**Crystals of three elements: calculated density, minimum direct gap and volume per atom**

The table lists the density, minimum direct gap and volume per atom of 9 crystals of three elements, calculated with r2SCAN+SOC in the unnamed plane-wave code.

| crystal | structure | density (g/cm³) | minimum direct gap (eV) | volume per atom (Å³) |
|---|---|---|---|---|
| Hf3GeO8 | P-4m2 | 9.38 | 1.67 | 10.86 |
| ZrHf3O8 | I-42m | 9.37 | 5.07 | 11.14 |
| ZnHg2Te3 | C2 | 7.64 | 1.19 | 30.77 |
| CaCd3O4 | Pm-3m | 6.95 | 1.50 | 13.17 |
| AgInTe2 | I-42d | 5.82 | 0.36 | 34.12 |
| YSc2N3 | P2_1/m | 4.90 | 0.40 | 12.48 |
| Mg6Te5Se | C2/m | 4.71 | 1.06 | 25.35 |
| MgTiO3 | R-3 | 3.90 | 4.07 | 10.23 |
| Si2SnO6 | C222 | 3.10 | 4.01 | 16.12 |

The volume per atom is largest for AgInTe2, with 34.12 Å³, and smallest for MgTiO3, with 10.23 Å³. Crystals with a larger minimum direct gap tend to have a smaller volume per atom, though not without exceptions. An exception is seen for ZnHg2Te3 and YSc2N3: ZnHg2Te3 has the larger minimum direct gap of the two (1.19 eV against 0.40 eV), yet its volume per atom is larger (30.77 Å³ against 12.48 Å³). If the table is divided, the 3 crystals that contain tellurium give a mean volume per atom of 30.08 Å³, and the others give 12.33 Å³.